### Density, density of states near the Fermi level and lattice parameter a of crystals of space group P6_3/mmc

This exercise uses 9 crystals of space group P6_3/mmc. Their density, density of states near the Fermi level and lattice parameter a come from calculations with AM05 in Quantum ESPRESSO.

| crystal | density (g/cm³) | DOS within 0.2 eV of the Fermi level (states/eV per atom) | a (Å) |
|---|---|---|---|
| Zr2RuB | 7.685 | 0.850 | 3.2614 |
| Zr2RuSi | 7.082 | 0.748 | 3.3148 |
| Zr2RuC | 8.094 | 0.673 | 3.2054 |
| Zr2RuN | 8.377 | 0.408 | 3.1650 |
| MoN | 9.351 | 0.371 | 2.8262 |
| WN | 16.473 | 0.306 | 2.8305 |
| Au | 19.302 | 0.289 | 2.8649 |
| TaN | 15.265 | 0.216 | 2.9047 |
| TiC | 4.207 | 0.133 | 3.5838 |

The density ranges from 4.207 g/cm³ for TiC to 19.302 g/cm³ for Au. As a rule, the density is lower in the crystals whose lattice parameter a is larger. The rule is not strict. The trend has exceptions. One is Au. Its lattice parameter a is 2.8649 Å, above the 2.8262 Å of MoN. But its density, 19.302 g/cm³, is higher than the 9.351 g/cm³ of MoN. MoN and WN have nearly the same lattice parameter a, 2.8262 Å and 2.8305 Å. Their density differs clearly: 9.351 g/cm³ against 16.473 g/cm³.